The formation energies of 8 crystals that contain aluminium are listed below. They were computed with Quantum ESPRESSO 7.5, using PBE. The mean atomic mass in the table was not calculated. It is taken from the formula.

```
crystal,mean atomic mass (u),formation energy (eV/atom)
Al4Ga2Sb3As2P (Pm),66.1,-0.284
ZrAl2PbO6 (I-42m),44.8,-2.523
Al4B4Sb5As3 (P3m1),61.5,0.162
AlCuAg2 (Pmm2),76.6,-0.048
TiTaAl2Co4 (P4/mmm),64.8,-0.448
LaSc6AlN8 (Pmm2),34.2,-1.612
Al4Ga3InN8 (P1),34.0,-0.816
AlGa2N3 (Imm2),34.7,-0.768
```

Most crystals with a higher formation energy also have a higher mean atomic mass. The rule is not strict. Compare Al4B4Sb5As3 with Al4Ga2Sb3As2P. The formation energy is higher for Al4B4Sb5As3 (0.162 eV/atom) than for Al4Ga2Sb3As2P (-0.284 eV/atom). Still, the mean atomic mass of Al4B4Sb5As3 is lower, at 61.5 u against 66.1 u. Al4Ga3InN8 is another exception. Its formation energy is higher than that of ZrAl2PbO6, at -0.816 eV/atom against -2.523 eV/atom. Yet its mean atomic mass is lower, at 34.0 u against 44.8 u. The formation energy is highest for Al4B4Sb5As3, with 0.162 eV/atom. It is lowest for ZrAl2PbO6, with -2.523 eV/atom.